**Surface energy and ionisation energy of films with (100) faces that contain oxygen**

To get a feel for how such data can be read, we start from a table of 12 films with (100) faces that contain oxygen. Their surface energy and ionisation energy were calculated with PBE in VASP.

```
crystal         crystal structure    film  surface energy (J/m²)  ionisation energy (eV)
GeSnO4(100)               P-42_1m   9.3 Å                    0.9                   7.903
CdSnO3(100)                  C2/m   5.8 Å                    0.7                   6.984
ZrHfO4(100)                  Cmmm  10.3 Å                    1.1                   6.928
Al2O3(100)                   C2/m  17.4 Å                    0.6                   6.821
TaNbO5(100)                Pmn2_1   3.9 Å                    0.5                   6.777
SiGeN2O(100)                 P2_1  19.3 Å                    1.6                   6.759
ZrTiO4(100)                 I-4m2   5.9 Å                    0.7                   6.633
MgSiO3(100)                  C2/m  10.4 Å                    0.9                   6.521
BaSrHf2O6(100)              I-42m   8.8 Å                    1.2                   5.732
LaLuO3(100)                  Pnma  12.0 Å                    1.0                   5.306
MgCu2O3(100)                 Pmmn   8.1 Å                    0.7                   4.614
SrCu2O3(100)                 Cmmm   4.0 Å                    0.8                   4.498
```

Of all the crystals listed, GeSnO4(100) has the highest ionisation energy (7.903 eV) and SrCu2O3(100) the lowest (4.498 eV). If we compare the ionisation energy with the surface energy, no clear pattern appears in these data.